## Computed band gaps for crystals of space group P6_222

We report here the band gaps of 8 crystals of space group P6_222, as calculated at the r2SCAN level in VASP 6.6.1. The crystal structures used in these calculations had previously been relaxed with PBE. The mean atomic mass is not a calculated quantity but follows directly from the chemical formula.

```json
[
  {"crystal": "SiO2", "band gap (eV)": 6.1, "mean atomic mass (u)": 20.03},
  {"crystal": "WPb2", "band gap (eV)": 0.0, "mean atomic mass (u)": 199.41},
  {"crystal": "MoSi2", "band gap (eV)": 0.2, "mean atomic mass (u)": 50.71},
  {"crystal": "NbGe2", "band gap (eV)": 0.0, "mean atomic mass (u)": 79.39},
  {"crystal": "TaGe2", "band gap (eV)": 0.0, "mean atomic mass (u)": 108.74},
  {"crystal": "CO2", "band gap (eV)": 6.7, "mean atomic mass (u)": 14.67},
  {"crystal": "TiO2", "band gap (eV)": 3.8, "mean atomic mass (u)": 26.62},
  {"crystal": "Mg2Ni", "band gap (eV)": 0.0, "mean atomic mass (u)": 35.77}
]
```

Separating the table into the 3 crystals that contain oxygen and the others gives mean band gaps of 5.5 eV and 0.0 eV respectively. Broadly speaking, the band gap and the mean atomic mass move in opposite directions: where the former is larger, the latter is usually lower. The comparison of MoSi2 with Mg2Ni runs counter to this trend. Although MoSi2 has the larger band gap of the two (0.2 eV against 0.0 eV), its mean atomic mass is higher (50.71 u against 35.77 u).